# Selected sheets that contain sulfur: calculated layer spacing, ionisation energy and minimum direct gap

Values of layer spacing, ionisation energy and minimum direct gap are given for 7 sheets that contain sulfur. They were obtained from PBE+D3(BJ) calculations run in the unnamed plane-wave code.

| crystal | form | layer spacing (Å) | ionisation energy (eV) | minimum direct gap (eV) |
|---|---|---|---|---|
| LuBiS2O | 2 layers | 13.918 | 4.89 | 0.6 |
| MgAu2SiS4 | 2 layers | 6.956 | 5.32 | 1.8 |
| WS2 | parallel, S over S | 6.672 | 5.50 | 1.9 |
| WSeS | 4 layers | 6.306 | 4.91 | 1.4 |
| SiS2 | 2 layers | 6.048 | 6.45 | 3.3 |
| SnS2 | turned 180°, S over Sn | 5.853 | 6.74 | 1.7 |
| Cu2WS4 | 3 layers | 5.084 | 5.68 | 1.6 |

Crystals with a higher ionisation energy tend to have a smaller layer spacing. An exception is MgAu2SiS4: its ionisation energy is higher than that of WSeS (5.32 eV against 4.91 eV), yet its layer spacing is larger (6.956 Å against 6.306 Å). Although LuBiS2O and WSeS nearly agree in ionisation energy, at 4.89 eV and 4.91 eV, their values of layer spacing are distinct: 13.918 Å and 6.306 Å. The layer spacing ranges from 5.084 Å for Cu2WS4 to 13.918 Å for LuBiS2O.